Results for crystals of four elements: Poisson's ratio, maximum zone-centre phonon frequency without LO shift and transverse speed of sound

For 10 crystals of four elements, I calculated the Poisson's ratio, maximum zone-centre phonon frequency without LO shift and transverse speed of sound with GFN1-xTB in tblite, and the results are in the table below.

| crystal | Poisson's ratio | max. phonon at Γ, no LO shift (cm⁻¹) | transverse speed of sound (km/s) |
|---|---|---|---|
| B3AsPN (Cm) | 0.265 | 918.88 | 5.324 |
| AlGa7Sb2As6 (R3) | 0.272 | 330.53 | 2.335 |
| Al5GaAs2P4 (Cm) | 0.280 | 405.32 | 3.391 |
| CuAgHgI4 (P222) | 0.287 | 176.73 | 1.226 |
| AlGa6Sb2As5 (Cm) | 0.297 | 334.04 | 2.295 |
| AlGa4SbAs4 (I-4m2) | 0.302 | 325.72 | 2.306 |
| Ga5InSbAs5 (P3m1) | 0.314 | 256.17 | 2.160 |
| Sc2Ga5InN8 (P-42m) | 0.318 | 578.20 | 2.637 |
| AlGa3In2P6 (Cm) | 0.338 | 341.78 | 2.283 |
| Ga2In3As4P (R3m) | 0.370 | 361.48 | 1.785 |

Where the transverse speed of sound is higher, the maximum zone-centre phonon frequency without LO shift tends to be higher too. AlGa4SbAs4 doesn't follow this. Its transverse speed of sound is higher than that of Ga2In3As4P (2.306 km/s against 1.785 km/s), yet its maximum zone-centre phonon frequency without LO shift, 325.72 cm⁻¹, is lower than the 361.48 cm⁻¹ of Ga2In3As4P. Averaged over the 4 crystals that contain phosphorus, the transverse speed of sound comes to 3.196 km/s. For the rest it is 2.160 km/s. The highest transverse speed of sound belongs to B3AsPN (5.324 km/s), while CuAgHgI4 has the lowest (1.226 km/s).